### Crystals that contain magnesium with their calculated entropy at 298 K, linear thermal expansion coefficient at 300 K and electronic permittivity

For each of 8 crystals that contain magnesium, the table shows the entropy at 298 K, linear thermal expansion coefficient at 300 K and electronic permittivity. These figures were computed with PBEsol, using VASP 6.6.1.

| crystal | structure | entropy at 298 K (J/(K·mol of atoms)) | linear thermal expansion at 300 K (×10⁻⁶/K) | electronic relative permittivity |
|---|---|---|---|---|
| Mg3CdTe4 | Cm | 41.44 | 2.7 | 6.19 |
| MgZn3Se4 | P-43m | 35.62 | 6.4 | 6.65 |
| CaMg2As2 | P-3m1 | 30.79 | 13.7 | 9.15 |
| MgS | P6_3mc | 25.99 | 4.2 | 4.12 |
| MgZnF4 | I4_1md | 22.06 | 8.8 | 2.27 |
| MgZnGe2O6 | R3 | 16.02 | 7.9 | 4.00 |
| MgO | wurtzite | 15.12 | 4.6 | 3.01 |
| MgGeO3 | R-3 | 14.23 | 7.5 | 3.61 |

At one end of the electronic permittivity column stands CaMg2As2 with 9.15. At the other end stands MgZnF4 with 2.27. There is a broad trend in the table. A higher electronic permittivity tends to go with a higher entropy at 298 K, though not in every case. Not every crystal fits. CaMg2As2 has the higher electronic permittivity (9.15, against 6.19 for Mg3CdTe4) but the lower entropy at 298 K (30.79 J/(K·mol of atoms), against 41.44 J/(K·mol of atoms)). Likewise, MgGeO3 has a higher electronic permittivity than MgZnF4 (3.61 against 2.27), while its entropy at 298 K is lower (14.23 J/(K·mol of atoms) against 22.06 J/(K·mol of atoms)). The mean electronic permittivity is 3.54 for the 3 crystals that contain oxygen and 5.68 for all others.